For 8 films that contain mercury, the following table gives the electron affinity, minimum direct gap and ionisation energy. These values come from calculations with r2SCAN+rVV10, carried out in VASP 6.6.1. It should be kept in mind that the geometries come from a prior relaxation with r2SCAN.

| crystal | crystal structure | film | electron affinity (eV) | minimum direct gap (eV) | ionisation energy (eV) |
|---|---|---|---|---|---|
| HgSe(110) | zinc blende | 13.0 Å | 5.0 | 0.5 | 5.5 |
| HgS(110) | zinc blende | 8.3 Å | 4.8 | 1.0 | 5.8 |
| ZnHg2Te3(010) | Imm2 | 20.6 Å | 4.5 | 0.6 | 5.2 |
| Hg2TeSe(11-20) | R3m | 9.1 Å | 4.5 | 0.9 | 5.3 |
| Cd2HgTe2S(010) | Imm2 | 6.7 Å | 4.4 | 1.0 | 5.4 |
| MgHg2Te3(100) | I-4m2 | 9.2 Å | 4.2 | 1.3 | 5.4 |
| MgBeHgS3(11-20) | P3m1 | 5.8 Å | 3.6 | 2.4 | 6.1 |
| KHgS(001) | C2/m | 14.2 Å | 1.9 | 1.5 | 3.2 |

- A general trend links the two properties, in that a larger electron affinity usually comes with a smaller minimum direct gap.
- HgS(110) and ZnHg2Te3(010) run against this tendency. HgS(110) has the larger electron affinity (4.8 eV against 4.5 eV), while its minimum direct gap of 1.0 eV is larger than the 0.6 eV of ZnHg2Te3(010).
- The 4 crystals that contain sulfur have a mean electron affinity of 3.7 eV, compared with 4.5 eV for the remaining ones.